Let's look at 10 crystals that contain vanadium. We use GPAW with r2SCAN to calculate their density of states near the Fermi level and formation energy, and the table sums them up. We don't compute the mean atomic mass. It follows directly from the chemical formula.

```
crystal	structure	DOS within 0.2 eV of the Fermi level (states/eV per atom)	formation energy (eV/atom)	mean atomic mass (u)
TaVC	P3m1	0.322	-0.61	81
LuVPb2O6	P4/mmm	0.156	-2.12	74
V7Ir	I4/mmm	0.906	-0.30	69
ScVPb2O6	P4/mmm	0.032	-2.23	61
VCu3	P4/mmm	0.716	0.07	60
TiVNiGe	Pmn2_1	0.914	-0.34	58
VMoN2	P3m1	0.405	-0.87	44
VMoC2	R-3m	0.555	-0.24	43
V4AsC2Cl	P-6m2	0.854	-0.64	42
Ti3VSi4	Pmmm	0.587	-0.47	38
```

When the formation energy goes up, the density of states near the Fermi level mostly goes up with it. VCu3 breaks this: its formation energy is 0.07 eV/atom against −0.34 eV/atom for TiVNiGe, so it has the higher formation energy, yet its density of states near the Fermi level of 0.716 states/eV per atom is lower than the 0.914 states/eV per atom of TiVNiGe.

We cannot tell from calculations of this kind whether each crystal here can actually be made, and some are known only on paper.